Computed band gap, ionisation energy and electron affinity of films with (10-10) faces

Recorded below are the band gap, ionisation energy and electron affinity of 10 films with (10-10) faces. Every value was calculated with PBEsol using the unnamed code.

```
crystal	crystal structure	film	band gap (eV)	ionisation energy (eV)	electron affinity (eV)
Ge3Sn(10-10)	P-3m1	10.8 Å, H-capped	0.24	4.2	4.008
SiSn(10-10)	wurtzite	7.3 Å, H-capped	0.92	4.6	3.644
ZnO(10-10)	wurtzite	5.6 Å	1.29	5.9	4.563
MgTe(10-10)	NiAs type	7.2 Å	1.56	5.6	4.085
CdS(10-10)	wurtzite	7.1 Å	1.59	5.9	4.347
AlP(10-10)	wurtzite	6.7 Å	1.74	5.8	4.036
LiAgCl2(10-10)	R-3m	8.6 Å	1.86	5.8	3.963
LaYO3(10-10)	R32	5.2 Å	2.32	4.1	1.793
Li2HCl(10-10)	R-3m	6.7 Å	2.96	4.8	1.814
Cs5RbCl6(10-10)	P-3m1	12.6 Å	3.29	5.4	2.080
```

Sorting the table by ionisation energy shows the electron affinity increasing for the most part. The tendency fails for Cs5RbCl6(10-10) relative to Ge3Sn(10-10): the ionisation energy is higher for Cs5RbCl6(10-10) (5.4 eV, as against 4.2 eV), whereas the electron affinity is smaller (2.080 eV, as against 4.008 eV).